We calculated the lattice parameter a and density of 6 crystals with the rock-salt structure with rev-vdW-DF2, using CP2K. The results are shown in the table below. The mean atomic mass is not a result of the calculations. It follows directly from the chemical formula.

```
crystal  a (Å)  mean atomic mass (u)  density (g/cm³)
ScBi      6.04                   127              7.6
HfC       4.63                    95             12.8
ScAs      5.47                    60              4.9
NbN       4.42                    53              8.2
GaN       4.28                    42              7.1
MgO       4.26                    20              3.5
```

There is a tendency in the table: where the mean atomic mass is higher, the lattice parameter a is usually larger as well. It is a tendency, not a strict law, so some crystals may not follow it. HfC does not follow this pattern. Its mean atomic mass of 95 u is higher than the 60 u of ScAs, yet its lattice parameter a, 4.63 Å, is smaller than that of ScAs (5.47 Å). The lattice parameter a spans a range from 4.26 Å for MgO up to 6.04 Å for ScBi. These are the smallest and largest values in the table.